Calculated volume per atom and density are given for 6 crystals of space group Pm. The calculations were done with MEAM in LAMMPS 22 Jul 2025. Unlike the other columns, the mean atomic mass is taken from the formula. No calculation is needed for it.

```
crystal      volume per atom (Å³)  mean atomic mass (u)  density (g/cm³)
CoPd                        13.08                  82.7           10.500
Ni5Pd3                      12.65                  76.6           10.053
Mn2FeCo2Ni7                 11.27                  57.9            8.530
MnFeCoNi2                   11.44                  57.4            8.334
Ti3Al2Ni3                   13.84                  46.7            5.605
Si5C3                       12.62                  22.1            2.902
```

The order by mean atomic mass and the order by density are identical, without exception.